The distance to the site's neighbours and maximum gap near the Fermi level tabulated here were calculated for 16 point defects in crystals that contain germanium. The calculations used LDA and were run in CP2K 2026.2.

| crystal | crystal structure | defect | mean distance to neighbours (Å) | max. gap near the Fermi level (eV) |
|---|---|---|---|---|
| GeSb2Te2Se2 | R3m | Cl-doped, cell of 28 atoms | 3.0344 | 0.2 |
| GeSiC2 | P-4m2 | Bi-doped, cell of 32 atoms | 2.1537 | 1.4 |
| GeSnSe2 | Pmc2_1 | 12.5% Sb, −0.5% biaxial strain in the (001) plane | 2.7138 | 0.5 |
| GeS2 | – | 8.33% In, sheet | 2.4507 | 1.5 |
| GeBi3SbTe7 | P3m1 | I-doped, cell of 36 atoms | 3.2208 | 0.3 |
| SiGe | wurtzite | Sb-doped, cell of 36 atoms | 2.5967 | 0.3 |
| Cu2HgGeS4 | Pmn2_1 | Ga-doped, cell of 32 atoms | 2.2669 | 0.2 |
| Si3Ge2 | R3m | 5.56% B | 2.0590 | 0.4 |
| CdGeP2 | I-42d | 12.5% In | 2.5380 | 0.7 |
| Si13Ge | R3m | 2.56% P | 2.3202 | 0.3 |
| Si6Ge5C | Cm | 20% P | 2.2755 | 0.2 |
| GeSe2 | – | 8.33% Al, sheet | 2.3881 | 0.6 |
| Si7Ge | Pmm2 | As-doped, cell of 32 atoms | 2.4060 | 0.3 |
| GeSnSe2S2 | Pm | Bi-doped, cell of 24 atoms | 2.7741 | 0.3 |
| Si5Ge3 | Pm | Sb-doped, cell of 32 atoms | 2.5672 | 0.3 |
| GeSb2Te4 | R3m | Ag-doped, cell of 28 atoms | 2.8232 | 0.3 |

In terms of distance to the site's neighbours, I-doped GeBi3SbTe7 (3.2208 Å) and Si3Ge2 with 5.56% B (2.0590 Å) mark the two ends of the range. The distance to the site's neighbours and the maximum gap near the Fermi level do not appear to be related in any consistent way here. Splitting the table, the 3 entries that contain tellurium average 3.0261 Å in distance to the site's neighbours, compared with 2.4238 Å for the others.